Calculations with VASP at the PBE level furnish the band gap, maximum zone-centre phonon frequency without LO shift, minimum optical phonon frequency and formation energy of the 12 crystals that contain scandium collected in the following table.

```
crystal,structure,band gap (eV),"max. phonon at Γ, no LO shift (cm⁻¹)",min. optical phonon at Γ (cm⁻¹),formation energy (eV/atom)
ScAlGa2N4,R3m,1.265,689,111,-0.73
YSc2In2N5,I4mm,0.658,596,90,-0.92
ScAl2InN4,Pmm2,1.198,692,-285,-0.94
LiScN2O7,C2,2.057,1080,-408,-0.95
YSc2GaN4,P4mm,0.331,597,-172,-1.29
Sc3InN4,Pmmm,0.729,578,120,-1.32
Sc3GaN4,Pm,1.163,642,96,-1.37
ScAlAg2O4,P-3m1,1.566,684,41,-2.08
ScTaSn2O6,Pmm2,1.654,776,-131,-2.32
LaScGa2O6,P4/mmm,1.809,790,-275,-2.32
CuScO2,R-3m,2.267,666,133,-2.38
KScZr2O6,P4/mmm,1.650,807,-273,-2.88
```

No crystal in the table exceeds CuScO2 in band gap (2.267 eV), and none falls below YSc2GaN4 (0.331 eV). There is a general tendency for the band gap to be larger in those crystals whose maximum zone-centre phonon frequency without LO shift is higher. Compare KScZr2O6 with CuScO2. With 807 cm⁻¹ against 666 cm⁻¹, KScZr2O6 has a higher maximum zone-centre phonon frequency without LO shift, yet its band gap of 1.650 eV is smaller than the 2.267 eV of CuScO2. Where a phonon frequency in the table is negative, it stands for an imaginary frequency. Such a frequency means that the crystal is not stable in the structure considered.